For 8 carbon-doped crystals that contain phosphorus, the substitution energy, change in volume per atom and distance to the site's neighbours were calculated in GPAW at the PBEsol level and are listed in the table.

| crystal | crystal structure | defect | substitution energy (eV) | change in volume (%) | mean distance to neighbours (Å) |
|---|---|---|---|---|---|
| SiP2 | Pa-3 | C-doped, cell of 24 atoms | 2.002 | −3.2 | 2.004 |
| Al4As3P | Pmm2 | C-doped, −2.4% biaxial strain in the (001) plane, cell of 32 atoms | 2.087 | −2.1 | 1.989 |
| B12AsP | R3m | C-doped, cell of 56 atoms | 2.836 | −0.4 | 1.770 |
| In4As3P | R3m | C-doped, cell of 32 atoms | 3.165 | −3.6 | 2.220 |
| In3As2P | P3m1 | C-doped, cell of 24 atoms | 3.303 | −4.0 | 2.225 |
| In3AsP2 | P-3m1 | C-doped, cell of 24 atoms | 3.451 | −2.6 | 2.459 |
| Y2PF3 | Cmmm | C-doped, cell of 24 atoms | 3.750 | −3.8 | 2.529 |
| CaCd2P2 | P-3m1 | C-doped, cell of 30 atoms | 3.828 | −2.4 | 2.555 |

The substitution energy and the distance to the site's neighbours tend to rise together: where the substitution energy is higher, the distance to the site's neighbours is usually larger. An exception appears with C-doped B12AsP, whose substitution energy of 2.836 eV exceeds that of C-doped SiP2 (2.002 eV). Its distance to the site's neighbours, 1.770 Å, is nevertheless smaller than that of C-doped SiP2, 2.004 Å. The distance to the site's neighbours is largest for C-doped CaCd2P2 and smallest for C-doped B12AsP, with values of 2.555 Å and 1.770 Å. Defect energies are given for neutral defects, with atoms exchanged with the pure elements.